Here we consider 21 films with (10-10) faces and report their work function and mean nearest-neighbour distance, which were calculated at the PBEsol level with GPAW 26.7.0.

```
crystal          crystal structure                     film  work function (eV)  mean nearest-neighbour distance (Å)
Na3Bi(10-10)                     –   9 Å, Na at the surface                3.11                                3.018
Ge2TeSe(10-10)                   –   7 Å, Se at the surface                4.65                                2.737
CuAu3Sn4(10-10)              P-3m1                    7.4 Å                4.29                                2.681
PtSn(10-10)                      –   7 Å, Sn at the surface                4.35                                2.676
ScAuGe(10-10)               P6_3mc                   11.2 Å                4.84                                2.657
Ti2NbAl3(10-10)              P-3m1                    7.8 Å                4.09                                2.654
CaGe2(10-10)                P6_3mc                   13.8 Å                3.65                                2.653
Zn(10-10)                      hcp                    6.8 Å                4.50                                2.586
Hf2S(10-10)               P6_3/mmc                   11.6 Å                3.96                                2.560
CuSn(10-10)                      –   7 Å, Sn at the surface                4.26                                2.546
Ni3Te4I2(10-10)                  –   10 Å, I at the surface                4.81                                2.540
NiTe2(10-10)                     –  10 Å, Te at the surface                4.75                                2.501
AlCu(10-10)                   R-3m                    6.4 Å                4.36                                2.490
WMoSi2(10-10)                P-3m1                    5.4 Å                4.62                                2.467
ZnNiGeSn(10-10)                  –   7 Å, Ge at the surface                4.46                                2.447
Ag2F(10-10)              CdI2 type                   10.2 Å                5.09                                2.365
VP(10-10)                NiAs type                   10.7 Å                4.80                                2.338
TaNb2N3(10-10)                 R32                    8.8 Å                4.20                                2.139
Ta4W2C3(10-10)                   –    8 Å, W at the surface                4.12                                2.117
ScHf2C3(10-10)               P-3m1                    5.7 Å                3.88                                2.115
CsC8(10-10)                 P6/mmm                    8.6 Å                2.90                                1.609
```

The mean nearest-neighbour distance ranges from 1.609 Å for CsC8(10-10) to 3.018 Å for Na3Bi(10-10). Knowing the work function of a crystal in this set says little about its mean nearest-neighbour distance.